Computed volume per atom and maximum zone-centre phonon frequency without LO shift for crystals that contain lead

For 12 crystals that contain lead, the volume per atom and maximum zone-centre phonon frequency without LO shift were calculated with PET-OMat-S using UPET 0.3.1, and the results are collected below. The mean atomic mass was obtained from the formula of each crystal, not calculated.

\begin{tabular}{lrrr}
\hline
crystal & volume per atom (Å³) & max. phonon at Γ, no LO shift (cm⁻¹) & mean atomic mass (u) \\
\hline
Ge2Pb3Te5 (R-3m) & 31.917 & 155 & 140 \\
Pb5TeSe2S2 (R-3m) & 29.799 & 211 & 139 \\
CdPbSe2 (P3m1) & 34.913 & 164 & 119 \\
HgPb2S3 (Immm) & 25.321 & 214 & 119 \\
Ni3Pb2 (R-3m) & 17.064 & 208 & 118 \\
TiSnPbC (P3m1) & 21.452 & 609 & 96 \\
ZrAg2PbS4 (C2/m) & 23.421 & 284 & 80 \\
Ba2PbO4 (I4/mmm) & 18.462 & 519 & 78 \\
Ga2PbH2 (P-3m1) & 16.270 & 1279 & 70 \\
Na2GePbS4 (C2/m) & 22.496 & 265 & 57 \\
Si3SnPbC3 (Cm) & 16.150 & 863 & 56 \\
SrLi2PbH6 (P4/mmm) & 10.866 & 1122 & 31 \\
\hline
\end{tabular}

Across the table, a higher mean atomic mass generally occurs with a lower maximum zone-centre phonon frequency without LO shift. Exceptions exist. One is TiSnPbC, whose mean atomic mass of 96 u is higher than the 57 u of Na2GePbS4, while its maximum zone-centre phonon frequency without LO shift of 609 cm⁻¹ is higher than the 265 cm⁻¹ of Na2GePbS4. Ga2PbH2 and Si3SnPbC3 likewise deviate from the trend. With 70 u, the mean atomic mass of Ga2PbH2 is higher than the 56 u of Si3SnPbC3, but the maximum zone-centre phonon frequency without LO shift of Ga2PbH2 is higher: 1279 cm⁻¹ against 863 cm⁻¹. Values of maximum zone-centre phonon frequency without LO shift range from 155 cm⁻¹ for Ge2Pb3Te5 to 1279 cm⁻¹ for Ga2PbH2.